**Calculated formation energy and mean nearest-neighbour distance of crystals of three elements**

Calculations with PBEsol in the unnamed code have given us the formation energy and mean nearest-neighbour distance of 17 crystals of three elements, which are set out in the table below. No calculation stands behind the mean atomic mass, which we obtained from the formula of each crystal.

| crystal | structure | formation energy (eV/atom) | mean atomic mass (u) | mean nearest-neighbour distance (Å) |
|---|---|---|---|---|
| TaWO4 | I-4m2 | -2.268 | 71 | 1.99 |
| Ba3Au2O6 | I4/mmm | -1.507 | 82 | 2.25 |
| Ca3MgO | Pm-3m | -1.182 | 32 | 2.66 |
| CaCuO2 | P4/mmm | -1.851 | 34 | 2.05 |
| HfTi2Te3 | P-62c | -0.715 | 110 | 2.79 |
| TaMo2N3 | P6_3/mmc | -0.767 | 69 | 2.17 |
| CoNiGe2 | Pmc2_1 | -0.347 | 66 | 2.31 |
| Zr3TiRe8 | P3m1 | -0.304 | 151 | 2.72 |
| Mg2NiH4 | Cmmm | -0.216 | 16 | 1.73 |
| SiGe4C7 | Cm | 0.791 | 34 | 1.75 |
| Si4Ge3Sn | Pm-3m | 0.324 | 56 | 2.65 |
| Zn2GeO3 | P6_3mc | -1.175 | 42 | 1.99 |
| Si3Ge3N8 | P-6 | -0.679 | 30 | 1.77 |
| AlCu6Sn | Pmm2 | -0.097 | 66 | 2.56 |
| Hf4C3N | Pm-3m | -1.279 | 96 | 2.29 |
| CuAgIr | P3m1 | 0.187 | 121 | 2.62 |
| LuCN | C2/m | -0.569 | 67 | 1.67 |

Knowing the mean atomic mass of a crystal in this table tells us little about its formation energy.